## Calculated volume per atom and density of crystals of space group Cm

Calculations with LDA in CP2K give the volume per atom and density of the 17 crystals of space group Cm listed below. Unlike the other columns, the mean atomic mass comes from the chemical formula, not from the calculations.

| crystal | volume per atom (Å³) | density (g/cm³) | mean atomic mass (u) |
|---|---|---|---|
| Al6AsP5 | 20.37 | 2.7 | 32.6 |
| Cd2Si2Sb3I3 | 27.96 | 6.1 | 102.7 |
| Cd4Se3S | 26.74 | 5.6 | 89.8 |
| GaIn3N4 | 14.20 | 6.9 | 58.8 |
| AlGaIn3AsP4 | 23.20 | 4.6 | 64.0 |
| Bi2TeSe2 | 29.81 | 7.8 | 140.7 |
| Bi2Sb2Se3S3 | 24.78 | 6.7 | 99.5 |
| Si2Ge | 20.24 | 3.5 | 42.9 |
| MgZn2CdSeS3 | 21.74 | 4.2 | 55.3 |
| Ge4Sn3C3 | 17.82 | 6.4 | 68.3 |
| Mg4Se3S | 25.01 | 3.0 | 45.8 |
| In2AsP | 26.25 | 5.3 | 83.9 |
| In4Se3S | 27.41 | 5.5 | 91.0 |
| Al3Ga2InN6 | 11.30 | 5.1 | 34.9 |
| Al3B3SbN5 | 14.39 | 2.9 | 25.4 |
| MgCdSe2 | 26.72 | 4.6 | 73.7 |
| In7As2P3N2 | 22.31 | 5.7 | 76.8 |

In general, the volume per atom is larger where the mean atomic mass is higher, though not in every case. Compare GaIn3N4 with Al6AsP5: a higher mean atomic mass for GaIn3N4 (58.8 u against 32.6 u) comes with a smaller volume per atom (14.20 Å³ against 20.37 Å³). A mean volume per atom of 15.55 Å³ holds for the 4 crystals that contain nitrogen, against 24.47 Å³ for the rest. Compared with measurement, LDA usually underestimates volumes slightly and therefore overestimates densities slightly. Calculations of this kind do not show whether all of these crystals can be made. Some of them exist only on paper.